This entry collects calculated values of the change in volume per atom, distance to the site's neighbours, gap between filled and empty levels and substitution energy for 8 point defects in crystals that contain indium. All calculations were carried out in the unnamed plane-wave code at the PBEsol level.

| crystal | crystal structure | defect | change in volume (%) | mean distance to neighbours (Å) | gap between filled and empty levels (eV) | substitution energy (eV) |
|---|---|---|---|---|---|---|
| GaInS2 | Pmn2_1 | Cl-doped, cell of 32 atoms | -2.271 | 2.686 | 0.000 | 0.41 |
| AlGa2InO6 | Cm | Co-doped, cell of 30 atoms | 0.129 | 1.857 | 0.141 | 3.36 |
| KInTe2 | I4/mcm | Zn-doped, cell of 32 atoms | -1.484 | 2.692 | 0.000 | 0.92 |
| Al2GaInP4 | R3m | Cd-doped, cell of 32 atoms | 1.019 | 2.490 | 0.000 | 1.76 |
| InCuO2 | R-3m | Se-doped, cell of 28 atoms | 4.726 | 2.106 | 0.395 | 3.15 |
| In2O3 | Ia-3 | N-doped, cell of 40 atoms | 0.362 | 2.213 | 0.407 | 4.91 |
| MgAlInSe4 | I-4 | Si-doped, cell of 56 atoms | 0.807 | 2.295 | 0.000 | 2.27 |
| InGaZnO4 | R3m | Fe-doped, cell of 49 atoms | 0.192 | 1.955 | 0.340 | 1.99 |

For most pairs of crystals in the table, the one with the larger gap between filled and empty levels also has the higher substitution energy. One departure from this pattern concerns Se-doped InCuO2 and Co-doped AlGa2InO6. The gap between filled and empty levels of Se-doped InCuO2 is larger (0.395 eV against 0.141 eV), while its substitution energy is lower (3.15 eV against 3.36 eV). Of the crystals listed, 4 contain oxygen. Their gap between filled and empty levels averages 0.321 eV, while the remaining crystals average 0.000 eV.

Only neutral defects are treated, and the energies assume that atoms are exchanged with the pure elements.